Worked example: density and minimum optical phonon frequency of crystals of two elements

Here we look at 14 crystals of two elements. For each one, the density and minimum optical phonon frequency were calculated with PET-MAD-S 1.6, using UPET.

| crystal | structure | density (g/cm³) | min. optical phonon at Γ (cm⁻¹) |
|---|---|---|---|
| TaRu11 | R32 | 12.91 | 99.63 |
| PtSn | NiAs type | 12.86 | 80.89 |
| TiRu2 | I4_1/amd | 9.66 | 58.82 |
| Zn2Bi | I4_1/amd | 9.29 | 23.77 |
| Zn2Cu3 | R-3m | 8.58 | 48.84 |
| Zr7Nb2 | P-6m2 | 6.90 | 55.36 |
| ZnO | P6_422 | 6.39 | -26.89 |
| V3Si | Pm-3n | 5.86 | 173.27 |
| Al5Pt | I4/mcm | 5.53 | 117.36 |
| SiGe2 | Imm2 | 4.39 | 91.05 |
| MgTe | P6_3mc | 3.73 | 32.34 |
| Al4Br7 | R-3m | 3.11 | -47.66 |
| Li3In | I4/mmm | 3.08 | 178.11 |
| SiO2 | P6_422 | 2.43 | -78.48 |

Sorting the table by minimum optical phonon frequency does not put the density into any recognisable order. The 3 crystals that contain silicon have a mean density of 4.23 g/cm³, while the rest have a mean of 7.46 g/cm³. When a phonon frequency in this table is negative, it should be read as imaginary. A beginner can take this as a simple rule: an imaginary frequency means the structure is not stable in the form shown.